Calculated band gap, lattice parameter a and density across crystals of space group P2_13 that contain oxygen

The table lists the band gap, lattice parameter a and density of 6 crystals of space group P2_13 that contain oxygen, which we calculate with PBEsol in VASP. We derive the mean atomic mass from the formula, not from the calculations.

| crystal | band gap (eV) | a (Å) | mean atomic mass (u) | density (g/cm³) |
|---|---|---|---|---|
| Hg3PIO4 | 1.8 | 8.533 | 91.5 | 8.807 |
| NaO3F | 2.7 | 6.208 | 18.0 | 2.498 |
| PbSeO | 0.0 | 6.144 | 100.7 | 8.652 |
| SnSeO | 0.0 | 5.904 | 71.2 | 6.895 |
| GeSeO | 0.0 | 5.605 | 55.9 | 6.323 |
| MoSeO | 0.0 | 5.566 | 63.6 | 7.354 |

Hg3PIO4 shows the largest lattice parameter a in the table (8.533 Å), while MoSeO shows the smallest (5.566 Å). Where the lattice parameter a is larger, the band gap is usually larger too. An exception is Hg3PIO4, whose lattice parameter a of 8.533 Å is larger than that of NaO3F (6.208 Å), while its band gap, 1.8 eV, is smaller than that of NaO3F, 2.7 eV. Compare NaO3F and PbSeO: the lattice parameter a is almost equal (6.208 Å, 6.144 Å), whereas the band gap differs clearly (2.7 eV, 0.0 eV). The lattice parameter a grows at every step of the series GeSeO 5.605 Å, SnSeO 5.904 Å, PbSeO 6.144 Å.